**Calculation results for crystals of space group R3m, mean nearest-neighbour distance, density and formation energy**

VASP was used with rev-vdW-DF2 to calculate the mean nearest-neighbour distance, density and formation energy of 21 crystals of space group R3m. The table gives the results.

<table>
<tr><th>crystal</th><th>mean nearest-neighbour distance (Å)</th><th>density (g/cm³)</th><th>formation energy (eV/atom)</th></tr>
<tr><td>Hg4SnTe4Se</td><td>3.014</td><td>9.0</td><td>−0.112</td></tr>
<tr><td>BiSb3Te3Se3</td><td>2.985</td><td>6.6</td><td>−0.237</td></tr>
<tr><td>ZrPbTe3</td><td>2.949</td><td>7.0</td><td>−0.609</td></tr>
<tr><td>InSbTe2Se</td><td>2.949</td><td>6.3</td><td>−0.250</td></tr>
<tr><td>HgSbAs</td><td>2.904</td><td>7.6</td><td>0.060</td></tr>
<tr><td>TiPbTe3</td><td>2.876</td><td>7.0</td><td>−0.468</td></tr>
<tr><td>Ge3Sb2Te4Se2</td><td>2.863</td><td>6.1</td><td>−0.119</td></tr>
<tr><td>Ge4SnTe4Se</td><td>2.859</td><td>6.0</td><td>−0.174</td></tr>
<tr><td>ScGaGeTe4</td><td>2.825</td><td>5.9</td><td>−0.512</td></tr>
<tr><td>Ge2As2Te4S</td><td>2.783</td><td>5.8</td><td>−0.079</td></tr>
<tr><td>ZrPbSe3</td><td>2.743</td><td>6.5</td><td>−0.949</td></tr>
<tr><td>Sc2TeSe2</td><td>2.740</td><td>4.9</td><td>−1.521</td></tr>
<tr><td>PdIBr</td><td>2.717</td><td>6.6</td><td>−0.406</td></tr>
<tr><td>GeSnSb2S5</td><td>2.666</td><td>4.6</td><td>−0.365</td></tr>
<tr><td>WTeSe</td><td>2.616</td><td>9.4</td><td>−0.272</td></tr>
<tr><td>ZrPbS3</td><td>2.614</td><td>5.3</td><td>−1.182</td></tr>
<tr><td>MnInPCl</td><td>2.560</td><td>4.9</td><td>−0.401</td></tr>
<tr><td>SnPbSeC</td><td>2.465</td><td>6.7</td><td>0.551</td></tr>
<tr><td>ZrBeTeC</td><td>2.100</td><td>6.0</td><td>0.249</td></tr>
<tr><td>TaSi6Ge2C5</td><td>2.054</td><td>4.9</td><td>0.120</td></tr>
<tr><td>NiSO</td><td>2.053</td><td>4.5</td><td>−0.491</td></tr>
</table>

- For SnPbSeC, the formation energy is 0.551 eV/atom. No other crystal here reaches that. At the other end stands Sc2TeSe2, with −1.521 eV/atom.
- The table shows no clear relation between the density and the formation energy.
- With 6.6 g/cm³ and 6.7 g/cm³, the density of PdIBr and SnPbSeC is nearly the same. The formation energy of PdIBr is −0.406 eV/atom, that of SnPbSeC is 0.551 eV/atom.
- Going down a group changes one element in ZrPbS3 −1.182 eV/atom, ZrPbSe3 −0.949 eV/atom, ZrPbTe3 −0.609 eV/atom. The formation energy increases at each step.